### Crystals of space group P-6: density, formation energy and volume per atom

The density, formation energy and volume per atom in this table were calculated for 11 crystals of space group P-6 with SCAN. The calculations were run in VASP 6.6.1.

```
crystal     density (g/cm³)  formation energy (eV/atom)  volume per atom (Å³)
LiY3TeSeS3              2.9                      -1.651                  36.4
Pt6SiGe2               16.7                      -0.519                  14.8
Pd6SiGe2               10.2                      -0.653                  14.6
Pd6Si2Ge               10.0                      -0.728                  14.2
Ru6SiGe2               10.4                      -0.089                  13.8
ZrTaC2                  9.2                      -0.101                  13.4
TaNbC2                 10.1                      -0.081                  12.3
TaMoC2                 10.9                       0.015                  11.5
Nb5VN6                  7.5                      -1.315                  11.0
TaNb4VN6                8.6                      -1.305                  11.0
Ta5VN6                 13.1                      -1.281                  11.0
```

The density does not follow the volume per atom in any clear way here. Density follows from two quantities: the mean atomic mass in u and the volume per atom in Å³. Their ratio, multiplied by 1.6605, gives the density in g/cm³. Pt6SiGe2 and Pd6SiGe2 differ little in volume per atom (14.8 Å³ and 14.6 Å³) but clearly in density (16.7 g/cm³ and 10.2 g/cm³).